Crystals that contain rubidium, with calculated minimum direct gap and mean nearest-neighbour distance

Calculations with PBE in the unnamed plane-wave code gave the minimum direct gap and mean nearest-neighbour distance of the 13 crystals that contain rubidium listed here.

```
crystal              structure  minimum direct gap (eV)  mean nearest-neighbour distance (Å)
Rb2SnO2             P2_12_12_1                    2.231                                2.379
RbScO2                P6_3/mmc                    3.893                                2.348
CsRbPtBr3Cl3               R3m                    1.715                                2.722
Cs2RbGe3I9               P-3m1                    0.621                                3.239
RbTaO3        cubic perovskite                    2.536                                2.201
RbBH4                    F-43m                    6.139                                1.523
RbLiTa2O6                  R32                    2.330                                2.135
RbK5S6                    Amm2                    1.730                                2.685
RbLuTi2O6                 Amm2                    2.993                                1.996
Rb2P3                     Fmmm                    0.751                                2.722
RbPH2O4                  I-42d                    5.416                                1.483
RbAu                 CsCl type                    1.840                                3.632
RbKLa2S4                  C2/m                    2.781                                3.018
```

Of the crystals listed, RbBH4 had the largest minimum direct gap, 6.139 eV, and Cs2RbGe3I9 had the smallest minimum direct gap, 0.621 eV. The table showed a tendency for crystals of larger minimum direct gap to have a smaller mean nearest-neighbour distance. Compared with Rb2P3, RbAu had a larger minimum direct gap, 1.840 eV against 0.751 eV, but a larger mean nearest-neighbour distance, 3.632 Å against 2.722 Å, contrary to the tendency. RbKLa2S4 and Rb2SnO2 likewise did not follow the tendency: with 2.781 eV against 2.231 eV, RbKLa2S4 had the larger minimum direct gap, while its mean nearest-neighbour distance was larger, at 3.018 Å against 2.379 Å for Rb2SnO2.